Calculations with PET-OMat-S in UPET gave the density and volume per atom shown here. The set covers 17 crystals of space group R-3m that contain iron. Mean atomic mass is a property of the formula, not an output of the calculations.

```
crystal     density (g/cm³)  volume per atom (Å³)  mean atomic mass (u)
CrFeIr4Ge2             14.7                 14.42                 127.7
Ta7Fe6                 14.0                 14.58                 123.2
FeNi6Pt                10.8                 11.59                  75.4
Fe2Co4SiPb              9.5                 12.69                  72.8
Fe4Pd3                  9.4                 13.68                  77.5
FeCoNi6                 8.8                 11.02                  58.4
FeNi3                   8.8                 10.98                  58.0
In2Fe4Co                8.7                 14.00                  73.1
CrFeCo4Ge2              8.6                 11.86                  61.1
AlGaFe3                 6.5                 13.53                  52.8
FeNi2Bi3S8              5.9                 21.26                  75.5
InFe2O4                 5.5                 12.46                  41.5
Fe3Bi3S8                5.4                 23.11                  75.1
Li4Fe3CoO8              4.4                  9.11                  23.9
Li3Fe3NiO8              4.3                  9.75                  25.0
Li3NbFe3O8              4.3                 10.65                  27.3
NaFeO2                  4.2                 10.98                  27.7
```

A larger volume per atom usually goes with a higher mean atomic mass in this table. Compare AlGaFe3 and FeNi6Pt. AlGaFe3 has the larger volume per atom, 13.53 Å³ against 11.59 Å³. Its mean atomic mass, 52.8 u, is still lower than the 75.4 u of FeNi6Pt.

Mean volume per atom: 9.84 Å³ for the 3 crystals that contain lithium, 14.01 Å³ for the others. Top of the range in volume per atom: Fe3Bi3S8, 23.11 Å³. Bottom: Li4Fe3CoO8, 9.11 Å³.